### Calculated values: Debye temperature, Poisson's ratio and volume per atom of crystals of space group Cmmm

For 17 crystals of space group Cmmm I calculated Debye temperature, Poisson's ratio and volume per atom with PET-MAD-S 1.6. The runs were done in UPET, and the results are in the table. Note on the mass column: it is determined by the formula and involves no calculation.

| crystal | mean atomic mass (u) | elastic Debye temperature (K) | Poisson's ratio | volume per atom (Å³) |
|---|---|---|---|---|
| V4C3 | 34 | 787 | 0.2325 | 9.842 |
| WGeO4 | 53 | 618 | 0.2723 | 10.197 |
| HfTa2NbN4 | 86 | 395 | 0.3453 | 10.900 |
| HfGeO4 | 53 | 597 | 0.2712 | 10.915 |
| BiVO4 | 54 | 437 | 0.3154 | 12.774 |
| WSiGe | 95 | 503 | 0.1836 | 14.199 |
| BiSbO4 | 66 | 373 | 0.3337 | 14.325 |
| W2TeO9 | 53 | 595 | 0.2142 | 14.788 |
| Al7Ir | 48 | 425 | 0.3040 | 14.858 |
| WMo2O9 | 43 | 636 | 0.2309 | 14.893 |
| W2MoO9 | 51 | 594 | 0.2285 | 14.898 |
| VInS2O2 | 44 | 418 | 0.3397 | 15.188 |
| TaSi | 105 | 375 | 0.2760 | 15.716 |
| Y2PF3 | 44 | 343 | 0.3140 | 24.013 |
| W2MoS9 | 63 | 347 | 0.2931 | 27.259 |
| La3Pb7 | 187 | 132 | 0.3228 | 30.955 |
| W2MoSe9 | 98 | 226 | 0.3372 | 31.463 |

The highest Poisson's ratio in the table belongs to HfTa2NbN4 (0.3453), the lowest to WSiGe (0.1836). There is an inverse tendency between Poisson's ratio and Debye temperature. Where the Poisson's ratio is higher, the Debye temperature is mostly lower. Compare VInS2O2 with Y2PF3: Poisson's ratio 0.3397 against 0.3140, so VInS2O2 has the higher Poisson's ratio. Its Debye temperature, 418 K, is still higher than the 343 K of Y2PF3. 7 of the crystals contain tungsten. Their mean Poisson's ratio is 0.2514, compared with 0.3055 for the rest. The substitution series W2MoO9 0.2285, W2MoS9 0.2931, W2MoSe9 0.3372 shows Poisson's ratio rising with every step down the group.